The table lists the volume per atom and formation energy of 10 crystals of space group P-6m2. All values were calculated with PET-OMAD-S in UPET.

| crystal | volume per atom (Å³) | formation energy (eV/atom) |
|---|---|---|
| ZrTaN2 | 11.02 | −1.645 |
| Sc7GaN8 | 12.89 | −1.741 |
| Nb2SiC | 13.57 | −0.406 |
| HfTi7S8 | 14.64 | −1.650 |
| Ta2AsP | 16.26 | −0.793 |
| ScTaS2 | 19.29 | −1.064 |
| Zn3InAs2P | 20.40 | −0.049 |
| Cd4CuAs3 | 21.72 | 0.159 |
| La2AgPtGe2 | 22.45 | −0.917 |
| K3Ag3Bi2 | 30.30 | 0.048 |

Where the formation energy was higher, the volume per atom was mostly larger too. Not every pair followed it. Nb2SiC had a higher formation energy than ScTaS2 (−0.406 eV/atom against −1.064 eV/atom), but a volume per atom of 13.57 Å³, which was smaller than the 19.29 Å³ of ScTaS2. Of all entries, K3Ag3Bi2 had the largest volume per atom, at 30.30 Å³, and ZrTaN2 the smallest, at 11.02 Å³.